Crystals that contain zirconium compared by formation energy, density and volume per atom

For 19 crystals that contain zirconium we calculated formation energy, density and volume per atom with r2SCAN, using the unnamed plane-wave code, and collected the results in the table. The mean atomic mass is fixed by the chemical formula rather than computed.

```
crystal,structure,mean atomic mass (u),formation energy (eV/atom),density (g/cm³),volume per atom (Å³)
ZrTa,P-3m1,136.1,0.28,11.006,20.5
Zr4Ti4ZnAg3,I4mm,78.8,-0.07,6.915,18.9
Zr3HfPb8,Cm,175.8,-0.10,11.526,25.3
ZrTa2NbSi8,Amm2,64.2,-0.38,6.956,15.3
Zr4Al3Ga,Pmmm,64.4,-0.51,5.611,19.1
Zr3Ta2MoC6,P3m1,67.0,-0.79,9.374,11.9
Zr2AlRh4As,R-3m,87.0,-0.85,9.120,15.8
ZrHfCN,C2/m,73.9,-1.57,9.974,12.3
Zr3N4,I-43d,47.1,-1.59,4.933,15.9
ZrHfNbN3,Imm2,67.4,-1.67,9.752,11.5
ZrMoH2O6,R-3,28.5,-1.91,5.211,9.1
ZrSnPb2O6,Fm-3m,72.0,-2.13,8.579,13.9
Li2MgZrO4,I-4m2,24.2,-2.95,4.050,9.9
KScZr2O6,P4/mmm,36.2,-3.12,4.462,13.5
SrZr2PbO6,Pmm2,57.3,-3.13,6.565,14.5
ZrHf2Ti4SnO16,C2,42.3,-3.27,6.590,10.7
ZrCoF6,Fm-3m,33.0,-3.28,3.364,16.3
Ba3ZrTi2O9,P4/mmm,49.5,-3.45,6.097,13.5
BaSrZrTiO6,P4_2/mmc,46.0,-3.50,5.707,13.4
```

Zr3HfPb8 tops the table in density with 11.526 g/cm³, while ZrCoF6 comes last with 3.364 g/cm³. In most pairs, the crystal with the higher mean atomic mass also has the higher density.

An exception appears with Zr4Ti4ZnAg3 (mean atomic mass 78.8 u, density 6.915 g/cm³) and Zr3Ta2MoC6 (mean atomic mass 67.0 u, density 9.374 g/cm³): the crystal with the higher mean atomic mass, Zr4Ti4ZnAg3, has the lower density. For Zr4Ti4ZnAg3 the volume per atom is 18.9 Å³, and for Zr3Ta2MoC6 it is 11.9 Å³. This is why Zr4Ti4ZnAg3 ends up less dense, even with the heavier atoms. Zr4Al3Ga and ZrHf2Ti4SnO16 also go against the tendency. The mean atomic mass of Zr4Al3Ga is higher, at 64.4 u compared with 42.3 u for ZrHf2Ti4SnO16, but its density is lower, with 5.611 g/cm³ against 6.590 g/cm³. Zr4Al3Ga has heavier atoms than ZrHf2Ti4SnO16, yet it is less dense. Each atom takes up 19.1 Å³, against 10.7 Å³ for ZrHf2Ti4SnO16, and that accounts for the difference.